# Table: lattice parameter b and lattice parameter a of crystals of space group Pmmn that contain arsenic

Below: lattice parameter b and lattice parameter a for 6 crystals of space group Pmmn that contain arsenic, as calculated with r2SCAN in VASP 6.6.1.

| crystal | b (Å) | a (Å) |
|---|---|---|
| MgScTaAs | 5.4168 | 3.40 |
| ScTaAlAs | 5.3600 | 3.47 |
| ScTaCdAs | 5.4840 | 3.50 |
| ScTaInAs | 5.5660 | 3.52 |
| ScTaSnAs | 5.5925 | 3.57 |
| ScTaZnAs | 5.3040 | 3.59 |

The lattice parameter b and the lattice parameter a did not follow each other in any clear way here.